Crystals of space group P3m1: minimum direct gap and formation energy

The table below lists the minimum direct gap and formation energy of 10 crystals of space group P3m1. I calculated all values with PBEsol in VASP.

```
crystal,minimum direct gap (eV),formation energy (eV/atom)
Si3GeO8,4.75,-2.5398
Al7BN8,4.04,-1.3683
Mg4CdS5,2.12,-1.2594
SrTiO3,2.09,-2.8746
ScBN2,1.93,-0.8212
TiSi4C5,1.54,-0.1880
Be2Cd2TeSe3,1.11,-0.4961
SrSnCO,0.71,-0.7824
AgSbSe2,0.46,-0.0515
Mg2Cd4Te3S3,0.30,-0.6717
```

The highest formation energy in the table belongs to AgSbSe2 (-0.0515 eV/atom), the lowest to SrTiO3 (-2.8746 eV/atom). Crystals with a higher formation energy mostly have a smaller minimum direct gap.

Compare Al7BN8 with SrTiO3: with formation energy values of -1.3683 eV/atom and -2.8746 eV/atom, the formation energy of Al7BN8 is higher. Its minimum direct gap, however, is larger, at 4.04 eV against 2.09 eV. TiSi4C5 and SrSnCO do not follow the tendency either: TiSi4C5 has the higher formation energy (-0.1880 eV/atom against -0.7824 eV/atom), yet its minimum direct gap is larger (1.54 eV against 0.71 eV).